# Crystals that contain oxygen, calculated volume per atom, net spin moment per atom and density

Calculations with rSCAN in VASP were performed for 9 crystals that contain oxygen, and the resulting volume per atom, net spin moment per atom and density are collected in the table below. Unlike the other columns, the mean atomic mass was not calculated but derived from the formula.

| crystal | volume per atom (Å³) | mean atomic mass (u) | net moment per atom (μB) | density (g/cm³) |
|---|---|---|---|---|
| Gd2O3 (P-3m1) | 14.14 | 72.5 | 2.80 | 8.5 |
| Mn3WO6 (R-3) | 11.74 | 44.5 | 1.50 | 6.3 |
| BiFeO3 (R3c) | 12.59 | 62.6 | 1.00 | 8.3 |
| LiCoO2 (P4/mmm) | 8.07 | 24.5 | 0.76 | 5.0 |
| CrAuO2 (R-3m) | 12.02 | 70.2 | 0.75 | 9.7 |
| Li2MnAlO4 (Pmn2_1) | 10.33 | 20.0 | 0.50 | 3.2 |
| MgZnNi4O8 (I-4) | 9.79 | 32.3 | 0.29 | 5.5 |
| TiSbO3 (P4mm) | 13.15 | 43.5 | 0.18 | 5.5 |
| VSnO4 (Pnc2) | 10.81 | 38.9 | 0.17 | 6.0 |

The volume per atom ranges from 8.07 Å³ for LiCoO2 to 14.14 Å³ for Gd2O3. Crystals with a larger volume per atom mostly have a higher mean atomic mass as well. An exception is found in TiSbO3 and CrAuO2: TiSbO3 has the larger volume per atom of the two (13.15 Å³ against 12.02 Å³), yet its mean atomic mass is lower than that of CrAuO2 (43.5 u against 70.2 u).